**Calculated density and degree of spin polarisation near the Fermi level for crystals that contain rhodium**

We calculated density and degree of spin polarisation near the Fermi level for 10 crystals that contain rhodium. The method was PBEsol, and the program was VASP 6.6.1.

```
crystal	density (g/cm³)	degree of spin polarisation (%)
RhRu (CsCl type)	12.244	10.8
Co2RhRu (P4/mmm)	11.302	3.9
FeCoPdRh (Pmmm)	10.625	22.1
CeZn2In3Rh (P-4m2)	8.150	48.8
Co3Rh2Ir (Cm)	13.054	8.8
Co2RhRu (R-3m)	11.132	14.8
Co2NiRh (P3m1)	10.178	34.0
NiAgRh6 (P-6m2)	11.936	27.1
CeIn3Hg2Rh (P-4m2)	10.300	54.9
CoRh (Amm2)	11.079	14.0
```

The density ranges from 8.150 g/cm³ for CeZn2In3Rh to 13.054 g/cm³ for Co3Rh2Ir. As a tendency, a higher degree of spin polarisation near the Fermi level goes with a lower density. The tendency does not hold for NiAgRh6 and CoRh. NiAgRh6 has a higher degree of spin polarisation near the Fermi level (27.1 % vs. 14.0 %). Its density is nonetheless higher (11.936 g/cm³ vs. 11.079 g/cm³). RhRu likewise runs against the tendency when compared with Co2RhRu (P4/mmm). The degree of spin polarisation near the Fermi level of RhRu is 10.8 %, which is higher than the 3.9 % of Co2RhRu (P4/mmm). Its density, however, is 12.244 g/cm³ and thus higher than 11.302 g/cm³.